# Films with (100) faces: calculated electron affinity, mean nearest-neighbour distance and surface energy

The table lists the electron affinity, mean nearest-neighbour distance and surface energy of 13 films with (100) faces, calculated with HSE06 in the unnamed plane-wave code.

```
crystal          crystal structure    film  electron affinity (eV)  mean nearest-neighbour distance (Å)  surface energy (J/m²)
Ba2SrS3(100)                  Immm  11.0 Å                    1.64                               3.0067                  0.757
Ag3PSe4(100)                Pmn2_1  15.7 Å                    3.98                               2.3674                  0.183
Ba2ZrO4(100)                I4/mmm   4.2 Å                    0.86                               2.1808                  0.702
Ag2GeTeS2(100)                Imm2   8.3 Å                    4.04                               2.3546                  0.236
CdHgS2(100)                 Pna2_1  14.3 Å                    4.60                               2.4994                  0.269
Ca2SnO4(100)                  Pbam   8.6 Å                    3.60                               2.1179                  1.676
ZnHgSe2(100)                Pna2_1  14.3 Å                    4.51                               2.4818                  0.214
Mg2ZnCd2S5(100)               Imm2   8.0 Å                    3.48                               2.3952                  0.483
GeSn4Te5(100)                   I4  19.7 Å                    3.64                               2.9078                  0.187
Pb3O4(100)                    Pbam   6.8 Å                    4.01                               2.1933                  0.228
Sn2Te5(100)                   C2/m  11.7 Å                    3.63                               2.8370                  0.054
SrAlGaSe4(100)              P4/nbm  15.3 Å                    3.70                               2.5166                  0.206
Cu2SiS3(100)                Cmc2_1  10.8 Å                    3.14                               2.1625                  0.163
```

The electron affinity and the surface energy appear unrelated across these crystals.